**Density, mean nearest-neighbour distance and formation energy: values for crystals that contain lead**

Listed here are 9 crystals that contain lead with their density, mean nearest-neighbour distance and formation energy. The values were calculated with PET-OMat-S, using UPET. The mean atomic mass is not a calculated result but follows directly from the formula.

```
crystal              density (g/cm³)  mean nearest-neighbour distance (Å)  formation energy (eV/atom)  mean atomic mass (u)
Li2GePbS4 (P-42_1m)             3.86                                 2.44                       -0.58                 52.74
CuPb2S3 (P-6)                   5.45                                 2.41                       -0.19                 95.69
Pb5SeS4 (I-4m2)                 5.54                                 2.88                       -0.40                124.32
ZnPbTe2 (P6_3mc)                5.79                                 2.80                       -0.32                131.94
Zr2HfPb3Se9 (P3m1)              6.15                                 2.66                       -0.86                112.89
MgPb2Te2Se (I4mm)               6.93                                 2.97                       -0.57                128.81
Si2GePb5 (Cm)                   7.00                                 2.76                        0.38                145.60
Pb2SeS (Pmn2_1)                 7.61                                 2.99                       -0.55                131.36
In2Pb (cubic Laves)             8.18                                 3.33                        0.07                145.61
```

There is a general tendency for the mean nearest-neighbour distance to be larger in crystals with a higher density. Compared with Pb5SeS4, Zr2HfPb3Se9 has the higher density (6.15 g/cm³ against 5.54 g/cm³) and yet the smaller mean nearest-neighbour distance (2.66 Å against 2.88 Å). At one end of the range stands In2Pb, with a mean nearest-neighbour distance of 3.33 Å. At the other stands CuPb2S3, with 2.41 Å.